## Band gaps of crystals that contain zinc

For 17 crystals that contain zinc, band gaps were calculated with HSE06@PBE, using GPAW. The table gives the results. Structures come from an earlier relaxation with r2SCAN. No calculation went into the mean atomic mass. It is taken from the formula.

| crystal | band gap (eV) | mean atomic mass (u) |
|---|---|---|
| RbZn2BBr2O3 (R32) | 5.31 | 48 |
| Zn2SiH2O5 (Imm2) | 5.25 | 24 |
| NaZnBO3 (C2/c) | 4.93 | 25 |
| MgZn3Cl8 (Immm) | 4.40 | 42 |
| ZnGe3O7 (C2) | 4.21 | 36 |
| ZnGeO3 (R3c) | 3.59 | 37 |
| ZnAl2Se4 (I-4) | 3.21 | 62 |
| Mg3Zn3SeS5 (P3m1) | 2.90 | 42 |
| ZnInSiN3 (Cc) | 2.84 | 42 |
| Na6ZnSe4 (P6_3mc) | 2.61 | 47 |
| ZnCd5W2N8 (P1) | 2.30 | 69 |
| ZnCd5SeS5 (P2) | 1.95 | 72 |
| ZnCdSeS (Pmc2_1) | 1.93 | 72 |
| Zn2Cd3Se2S3 (Cm) | 1.89 | 72 |
| Zn2TeSe (P-4m2) | 1.80 | 84 |
| Zn5HgSe6 (Pm) | 1.60 | 83 |
| ZnCd2Se3 (I-4m2) | 1.53 | 88 |

5.31 eV for RbZn2BBr2O3 is the largest band gap listed. The smallest is 1.53 eV, for ZnCd2Se3. Mostly, the band gap is smaller in crystals whose mean atomic mass is higher. Against the trend, RbZn2BBr2O3 has a higher mean atomic mass than ZnGeO3, 48 u against 37 u, and a band gap that is larger, 5.31 eV against 3.59 eV.